**Computed transverse speed of sound, elastic constant C44 and Young's modulus of crystals that contain sulfur**

The table lists 9 crystals that contain sulfur. For each, it gives the transverse speed of sound, elastic constant C44 and Young's modulus. The values were calculated with PET-OMAD-S in UPET.

\begin{tabular}{lrrr}
\hline
crystal & transverse speed of sound (km/s) & C44 (GPa) & Young's modulus (GPa) \\
\hline
HfS (WC type) & 3.18 & 140.8 & 259.6 \\
ZnS (rock salt) & 3.09 & 50.0 & 123.9 \\
BeHgS2 (P-4m2) & 2.30 & 40.4 & 82.8 \\
Ge3SnSe2S6 (R-3m) & 2.61 & 27.1 & 77.6 \\
LiInS2 (I-42d) & 2.12 & 23.5 & 41.0 \\
Cd3TeS2 (I-4m2) & 1.66 & 18.9 & 39.9 \\
SrWS4 (I4\_1/a) & 1.72 & 15.1 & 35.1 \\
Hg6Te3Se2S (P3m1) & 1.25 & 10.5 & 33.9 \\
Cd2TeS (P3m1) & 1.48 & 8.8 & 33.0 \\
\hline
\end{tabular}

The order by elastic constant C44 matched the order by Young's modulus in every row. The Young's modulus was highest for HfS (259.6 GPa) and lowest for Cd2TeS (33.0 GPa). Among the crystals that contain tellurium, 3 in all, the Young's modulus averaged 35.6 GPa. The remaining crystals averaged 103.3 GPa.